Crystals of space group I-42m that contain sulfur: minimum optical phonon frequency, maximum zone-centre phonon frequency without LO shift and lattice parameter a

The table below gives minimum optical phonon frequency, maximum zone-centre phonon frequency without LO shift and lattice parameter a for 10 crystals of space group I-42m that contain sulfur, all calculated with PET-MAD-S 1.6 using UPET.

| crystal | min. optical phonon at Γ (cm⁻¹) | max. phonon at Γ, no LO shift (cm⁻¹) | a (Å) |
|---|---|---|---|
| Be2AlCuS4 | 118.49 | 566 | 5.06 |
| Be2GaCuS4 | 118.21 | 563 | 5.08 |
| Be2InCuS4 | 105.53 | 562 | 5.13 |
| K2CdSiS4 | 52.45 | 518 | 5.57 |
| AlGaIn2S4 | −54.66 | 460 | 7.87 |
| TiCdCu2S4 | 58.49 | 398 | 5.48 |
| HfZnAu2S4 | −51.14 | 372 | 5.64 |
| GaIn3S4 | −44.90 | 357 | 7.87 |
| GaCd2CuS4 | 61.14 | 327 | 5.57 |
| Cu3SbS4 | 74.39 | 317 | 5.37 |

Be2AlCuS4 5.06 Å, Be2GaCuS4 5.08 Å, Be2InCuS4 5.13 Å: replacing one element by heavier members of its group raises the lattice parameter a at every step. Where the lattice parameter a is larger, the minimum optical phonon frequency is usually lower. GaIn3S4 does not fit the trend. Compared with HfZnAu2S4, its lattice parameter a is larger (7.87 Å against 5.64 Å), while its minimum optical phonon frequency is higher (−44.90 cm⁻¹ against −51.14 cm⁻¹). For HfZnAu2S4 the lattice parameter a is 5.64 Å and for GaCd2CuS4 it is 5.57 Å, nearly the same, while the minimum optical phonon frequency is −51.14 cm⁻¹ for HfZnAu2S4 and 61.14 cm⁻¹ for GaCd2CuS4. In the phonon table, a negative frequency stands for an imaginary one. Where one appears, the structure is not stable in this form.